Mean nearest-neighbour distance and surface energy across films that contain magnesium

We report mean nearest-neighbour distance and surface energy of 11 films that contain magnesium, all computed with PET-OMat-S using UPET 0.3.1.

| crystal | crystal structure | film | mean nearest-neighbour distance (Å) | surface energy (J/m²) |
|---|---|---|---|---|
| MgCd(110) | Pmma | 4.1 Å | 3.01 | 0.65 |
| Mg3Bi2(11-20) | P-3m1 | 9.4 Å | 2.95 | 0.38 |
| MgTe(10-10) | NiAs type | 11.0 Å | 2.94 | 0.38 |
| MgTiTlAg(110) | F-43m | 7.2 Å | 2.84 | 0.75 |
| BaMg2As2(11-20) | P-3m1 | 11.2 Å | 2.79 | 0.62 |
| MgAl2AgAu2(10-10) | P-3m1 | 15.5 Å | 2.67 | 1.02 |
| Mg4Se3S(11-20) | P-6m2 | 8.9 Å | 2.53 | 0.40 |
| MgAlB4(100) | Immm | 7.6 Å | 1.92 | 2.42 |
| MgZn3O4(010) | Amm2 | 7.9 Å | 1.92 | 2.45 |
| MgGeN2(100) | Pna2_1 | 11.0 Å | 1.88 | 1.59 |
| MgSiN2(11-20) | R3m | 6.2 Å | 1.77 | 1.04 |

Surface energy and mean nearest-neighbour distance tend to move in opposite directions across the table. An exception is MgTiTlAg(110): its surface energy is higher than that of Mg4Se3S(11-20) (0.75 J/m² against 0.40 J/m²), yet its mean nearest-neighbour distance is larger (2.84 Å against 2.53 Å).

Among these crystals, MgCd(110) shows the largest mean nearest-neighbour distance and MgSiN2(11-20) the smallest, with 3.01 Å and 1.77 Å. Despite similar surface energies, 1.02 J/m² and 1.04 J/m², the mean nearest-neighbour distance of MgAl2AgAu2(10-10) (2.67 Å) differs clearly from that of MgSiN2(11-20) (1.77 Å).